The table lists the lattice parameter b and minimum optical phonon frequency of 11 crystals of space group Pmm2 that contain iodine. All values were calculated with PBEsol in VASP.

<table>
<tr><th>crystal</th><th>b (Å)</th><th>min. optical phonon at Γ (cm⁻¹)</th></tr>
<tr><td>BaPbPI</td><td>5.179</td><td>-35.11</td></tr>
<tr><td>SrCdAsI</td><td>5.169</td><td>19.07</td></tr>
<tr><td>CaHgAsI</td><td>5.117</td><td>23.55</td></tr>
<tr><td>BaCaAsI</td><td>5.008</td><td>17.36</td></tr>
<tr><td>SrCaAsI</td><td>4.907</td><td>28.39</td></tr>
<tr><td>CaCdAsI</td><td>4.878</td><td>27.01</td></tr>
<tr><td>SrCaPI</td><td>4.775</td><td>31.47</td></tr>
<tr><td>CaMgAsI</td><td>4.709</td><td>32.81</td></tr>
<tr><td>KCuAgI3</td><td>4.339</td><td>29.66</td></tr>
<tr><td>CuAuIBr</td><td>4.258</td><td>-28.06</td></tr>
<tr><td>BaCaIN</td><td>4.203</td><td>-28.44</td></tr>
</table>

The lattice parameter b and the minimum optical phonon frequency showed no clear relation in this table.

The table recorded imaginary phonon frequencies as negative values. Their presence meant that the structure, in this form, was not stable.